### Computed mean nearest-neighbour distance and density for a set of crystals that contain bismuth

For 8 crystals that contain bismuth, the mean nearest-neighbour distance and density were computed with PBEsol using the unnamed plane-wave code, and the results are collected in the following table. The column of mean atomic mass is given for reference and follows from the formula alone.

| crystal | structure | mean nearest-neighbour distance (Å) | density (g/cm³) | mean atomic mass (u) |
|---|---|---|---|---|
| HoBi | rock salt | 3.140 | 10.027 | 187.0 |
| TaNbBi2 | Imm2 | 2.851 | 12.842 | 173.0 |
| Bi4Te3Se3 | Pm | 2.870 | 7.867 | 145.6 |
| InNi2Bi | P4mm | 2.544 | 10.573 | 110.3 |
| Ge2BiSbTe2Se3 | Cm | 2.698 | 6.457 | 107.6 |
| AlGa2InBiSbAs2 | Pm | 2.535 | 5.712 | 95.2 |
| YCd2BiBr2O4 | Pm | 2.274 | 5.894 | 74.7 |
| AlNi6Bi | Pmm2 | 2.498 | 10.039 | 73.5 |

The mean atomic masses roughly follow the mean nearest-neighbour distances, with the higher mean atomic masses found mostly among the crystals of larger mean nearest-neighbour distance. This does not hold for Bi4Te3Se3 compared with TaNbBi2. With a larger mean nearest-neighbour distance, 2.870 Å versus 2.851 Å, Bi4Te3Se3 nonetheless has a lower mean atomic mass, 145.6 u versus 173.0 u. Of the crystals listed, HoBi has the largest mean nearest-neighbour distance, 3.140 Å, and YCd2BiBr2O4 has the smallest mean nearest-neighbour distance, 2.274 Å.